## Density of states near the Fermi level, change in volume per atom and distance to the site's neighbours of point defects in crystals that contain niobium

For 9 point defects in crystals that contain niobium, we calculated the density of states near the Fermi level, change in volume per atom and distance to the site's neighbours with r2SCAN, using VASP. The results are collected in the table below.

| crystal | crystal structure | defect | DOS within 0.4 eV of the Fermi level (states/eV per atom) | change in volume (%) | mean distance to neighbours (Å) |
|---|---|---|---|---|---|
| Ta7Nb | Im-3m | Sc-doped, cell of 32 atoms | 1.26 | 0.6 | 2.9292 |
| NbSi2 | P6_422 | 16.7% Cr | 0.34 | −3.0 | 2.6400 |
| Zr2TaNbN4 | Pmm2 | Hf-doped, cell of 32 atoms | 0.33 | 0.5 | 2.2346 |
| NbIr3 | Cu3Au type | 4.17% Co | 0.41 | −0.7 | 2.7274 |
| NbB2 | P6/mmm | Mo-doped, cell of 24 atoms | 0.31 | −0.7 | 2.4311 |
| TaNbCo3Ru3 | P-4m2 | 16.7% Ir | 0.96 | 0.3 | 2.6792 |
| Hf3NbN4 | Pm-3m | 6.25% Se | 0.33 | 4.8 | 2.5356 |
| NbAu2 | P6/mmm | Ta-doped, cell of 27 atoms | 0.34 | 0.0 | 2.9818 |
| HfTaNb2C4 | Cmmm | 6.25% O | 0.28 | 0.4 | 2.3722 |

As a rule, the density of states near the Fermi level tends to be higher where the distance to the site's neighbours is larger. Against the tendency, the density of states near the Fermi level of Ta-doped NbAu2 is lower than that of TaNbCo3Ru3 with 16.7% Ir (0.34 states/eV per atom against 0.96 states/eV per atom), even though Ta-doped NbAu2 has the larger distance to the site's neighbours (2.9818 Å against 2.6792 Å). Ta-doped NbAu2 has the largest distance to the site's neighbours in the table, 2.9818 Å, and Hf-doped Zr2TaNbN4 the smallest, 2.2346 Å.